Computed values for phosphorus-doped crystals that contain germanium: maximum gap near the Fermi level and change in volume per atom

For 6 phosphorus-doped crystals that contain germanium I ran PBE calculations in CP2K. The table shows the resulting maximum gap near the Fermi level and change in volume per atom.

```
crystal   crystal structure                                                             defect  max. gap near the Fermi level (eV)  change in volume (%)
SiGe               wurtzite                                          P-doped, cell of 48 atoms                               0.257                 -0.59
Si7Ge                 P-43m                                          P-doped, cell of 64 atoms                               0.377                 -0.65
Si3Ge                  Pmm2   P-doped, +1% biaxial strain in the (100) plane, cell of 32 atoms                               0.384                 -0.49
Ge3TeSeS                 Cm                                          P-doped, cell of 24 atoms                               0.419                 -3.06
Si2Ge                 P-3m1  P-doped, +1% biaxial strain in the (0001) plane, cell of 24 atoms                               0.499                 -0.68
Si5Ge                 I-4m2                                          P-doped, cell of 30 atoms                               0.654                 -0.73
```

- Crystals with a larger maximum gap near the Fermi level mostly have a smaller change in volume per atom, though not in every case.
- One case that doesn't fit is P-doped Si3Ge compared with P-doped SiGe. The maximum gap near the Fermi level of P-doped Si3Ge is 0.384 eV and that of P-doped SiGe is 0.257 eV, but the change in volume per atom of P-doped Si3Ge (-0.49 %) is larger than the -0.59 % of P-doped SiGe.
- Of all the entries, P-doped Si5Ge comes out with the largest maximum gap near the Fermi level (0.654 eV), while the smallest maximum gap near the Fermi level belongs to P-doped SiGe (0.257 eV).